**Computed minimum direct gaps for a set of crystals that contain nitrogen**

The table lists 8 crystals that contain nitrogen with their minimum direct gaps, calculated with G0W0@PBE in VASP. The calculations used structures previously relaxed with PBEsol. The column of mean atomic mass was obtained from the formula alone.

```
crystal          minimum direct gap (eV)  mean atomic mass (u)
Al2B3N5 (C2)                       5.300                  15.6
TiSiN2O (Cc)                       4.360                  24.0
Al2InN3 (Immm)                     3.659                  35.1
YSc2InN4 (P2/m)                    1.528                  43.7
Sr2BBrN2 (R-3m)                    4.460                  49.0
Y3GaN4 (Pm)                        1.784                  49.1
GaInN2 (Cm)                        1.065                  53.1
GaIn2N3 (P-3m1)                    1.195                  56.9
```

- The minimum direct gap ranges from 1.065 eV for GaInN2 to 5.300 eV for Al2B3N5.
- As a rule, the mean atomic mass falls as the minimum direct gap rises in this table.
- Against the tendency, the mean atomic mass of Sr2BBrN2 is higher than that of Al2InN3 (49.0 u against 35.1 u), although Sr2BBrN2 has the larger minimum direct gap (4.460 eV against 3.659 eV).
- Averaged over the 3 crystals that contain gallium, the minimum direct gap is 1.348 eV. Over the remaining crystals it is 3.861 eV.